Computed lattice parameter a and band gap across crystals of space group Cc that contain oxygen

Below are 6 crystals of space group Cc that contain oxygen with their lattice parameter a and band gap, as calculated in VASP with HSE06.

| crystal | a (Å) | band gap (eV) |
|---|---|---|
| PNO | 6.6193 | 6.741 |
| SiGeN2O | 9.1299 | 5.594 |
| HfGeN2O | 10.1709 | 4.841 |
| AsNO | 7.0580 | 4.222 |
| Ba2SO | 8.5422 | 3.684 |
| SbNO | 8.0361 | 2.691 |

The lattice parameter a ranges from 6.6193 Å for PNO up to 10.1709 Å for HfGeN2O. The lattice parameter a and the band gap show no obvious trend against each other in this set. Replacing one element by the next one down its group raises the lattice parameter a each time (PNO 6.6193 Å, AsNO 7.0580 Å, SbNO 8.0361 Å).